For this part of the work we calculated the gap between filled and empty levels and maximum atomic spin moment of 13 point defects in crystals that contain tin, using PBEsol as implemented in CP2K 2026.2, and the results are collected in the table below. All calculations start from structures that had previously been relaxed with r2SCAN.

| crystal | crystal structure | defect | gap between filled and empty levels (eV) | max. spin moment of an atom (μB) |
|---|---|---|---|---|
| GeSn3O8 | Pmmm | N-doped, cell of 24 atoms | 0.694 | 0.93 |
| HfSnO4 | Pmn2_1 | 6.25% N | 0.665 | 0.92 |
| SiGeSn2O8 | Immm | P-doped, cell of 24 atoms | 0.000 | 0.87 |
| Si2Ge3SnN8 | Pm | C-doped, cell of 28 atoms | 0.399 | 0.81 |
| TiSn3S8 | R-3m | P-doped, cell of 24 atoms | 0.029 | 0.70 |
| Si2GeSnO8 | P1 | B-doped, cell of 24 atoms | 0.349 | 0.49 |
| Mg2SiSnO6 | R3 | Sb-doped, cell of 40 atoms | 0.000 | 0.42 |
| Si3GeSn2N8 | Pm | Sb-doped, cell of 28 atoms | 0.000 | 0.41 |
| Sr4SnO6 | R-3c | Sb-doped, cell of 44 atoms | 0.000 | 0.39 |
| BaZr2SnO6 | Pmm2 | Au-doped, cell of 40 atoms | 0.249 | 0.35 |
| SiGe4SnN8 | I-4 | Al-doped, cell of 28 atoms | 0.000 | 0.14 |
| Sn3N4 | Fd-3m | Ga-doped, cell of 28 atoms | 0.000 | 0.14 |
| Cd6SnO8 | Fm-3m | O interstitial, cell of 31 atoms | 0.000 | 0.00 |

Looking across the table, the maximum atomic spin moment and the gap between filled and empty levels mostly move together, so that a larger maximum atomic spin moment usually comes with a larger gap between filled and empty levels. The comparison between P-doped SiGeSn2O8 and Au-doped BaZr2SnO6 runs the other way. Although the maximum atomic spin moment of P-doped SiGeSn2O8 is larger, at 0.87 μB against 0.35 μB, its gap between filled and empty levels is smaller, at 0.000 eV against 0.249 eV. The maximum atomic spin moment ranges from 0.00 μB for the O interstitial in Cd6SnO8 up to 0.93 μB for N-doped GeSn3O8.